The table lists the volume per atom, formation energy and maximum atomic spin moment of 8 crystals of space group P4/mmm that contain oxygen, calculated with PBE+U in VASP. The mean atomic mass follows directly from the formula and is not a calculated value.

```
crystal     volume per atom (Å³)  mean atomic mass (u)  formation energy (eV/atom)  max. spin moment of an atom (μB)
LiMg6MnO8                    9.6                  21.0                      -2.824                              3.98
Ba2LuCr3O8                  13.0                  52.4                      -2.803                              2.85
LiMg6FeO8                    9.4                  21.0                      -2.771                              4.32
Ca2CrMoO6                   12.1                  32.4                      -2.657                              2.83
BaNaV2O6                    11.7                  35.8                      -2.538                              0.71
BaLiV2O6                    11.6                  34.2                      -2.508                              0.71
CsMg2V3O10                  12.8                  30.9                      -2.334                              0.00
SrV2TlO6                    12.0                  49.0                      -2.332                              0.90
```

Where the formation energy is higher, the maximum atomic spin moment tends to be smaller. Compare SrV2TlO6 and BaNaV2O6: SrV2TlO6 has the higher formation energy (-2.332 eV/atom, -2.538 eV/atom), but the larger maximum atomic spin moment (0.90 μB, 0.71 μB). At 4.32 μB, the maximum atomic spin moment of LiMg6FeO8 is the largest. At 0.00 μB, that of CsMg2V3O10 is the smallest.